Crystals of space group R-3m: band gap, density and density of states near the Fermi level

Here we give the band gap, density and density of states near the Fermi level of 12 crystals of space group R-3m. The values come from r2SCAN+D3(BJ) calculations in VASP 6.6.1. Unlike the other columns, the mean atomic mass follows directly from the formula.

| crystal | band gap (eV) | density (g/cm³) | mean atomic mass (u) | DOS within 0.2 eV of the Fermi level (states/eV per atom) |
|---|---|---|---|---|
| Ag | 0.00 | 10.6 | 107.87 | 0.266 |
| CdSnAs2 | 0.00 | 7.1 | 95.24 | 0.520 |
| MgGeSb2 | 0.00 | 5.8 | 85.11 | 0.523 |
| Ga2TeSe2 | 0.00 | 6.0 | 85.00 | 0.257 |
| Mo2N | 0.00 | 9.6 | 68.64 | 0.535 |
| MgGeAs2 | 0.00 | 5.3 | 61.69 | 0.498 |
| NbBSe | 0.00 | 6.8 | 60.90 | 0.219 |
| Nb2CS2 | 0.00 | 5.5 | 52.39 | 0.307 |
| GeP | 0.00 | 4.0 | 51.80 | 0.035 |
| MgGeP2 | 0.00 | 3.8 | 39.72 | 0.428 |
| Ca2P | 0.00 | 1.8 | 37.04 | 0.508 |
| P | 0.00 | 3.3 | 30.97 | 0.150 |

In most cases, a crystal with a higher density also has a higher mean atomic mass. This is a tendency, not a law. MgGeSb2 and Mo2N are a counterexample. With 9.6 g/cm³ against 5.8 g/cm³, Mo2N has the higher density. But its mean atomic mass is lower: 68.64 u, against 85.11 u for MgGeSb2. Density equals mean atomic mass divided by volume per atom. For MgGeSb2 the mean atomic mass is larger than for Mo2N. But the volume per atom is larger too, 24.38 Å³ against 11.87 Å³. The volume wins, and MgGeSb2 is less dense.